The table lists the elastic constant C33, linear thermal expansion coefficient at 300 K, Debye temperature and elastic constant C44 of 7 crystals of three elements, calculated with PET-OMAD-S in UPET.

\begin{tabular}{lrrrrr}
\hline
crystal & structure & C33 (GPa) & linear thermal expansion at 300 K (×10⁻⁶/K) & elastic Debye temperature (K) & C44 (GPa) \\
\hline
GaBO3 & R-3c & 280.1 & 6.80 & 742.5 & 74.69 \\
Ga3SbP2 & P3m1 & 137.6 & 4.24 & 318.7 & 32.84 \\
GaAlP2 & I-42d & 119.9 & 3.27 & 446.0 & 57.23 \\
LuBSe3 & R-3c & 61.2 & 14.87 & 222.9 & 23.76 \\
TiAlCu & P3m1 & 221.1 & 17.52 & 341.8 & 35.81 \\
Hf3TiH8 & I4/mmm & 135.8 & 6.41 & 231.0 & 24.96 \\
InCuTe2 & I-42d & 63.3 & 7.56 & 186.9 & 25.79 \\
\hline
\end{tabular}

Of the crystals listed, GaBO3 has the highest elastic constant C44 (74.69 GPa) and LuBSe3 the lowest (23.76 GPa). In general, the Debye temperature is higher where the elastic constant C44 is higher. Contrary to this tendency, the Debye temperature of InCuTe2 (186.9 K) is lower than that of LuBSe3 (222.9 K), even though the elastic constant C44 of InCuTe2 (25.79 GPa) is higher than that of LuBSe3 (23.76 GPa). Among the crystals, the 3 that contain gallium average 54.92 GPa in elastic constant C44, against 27.58 GPa for the remainder.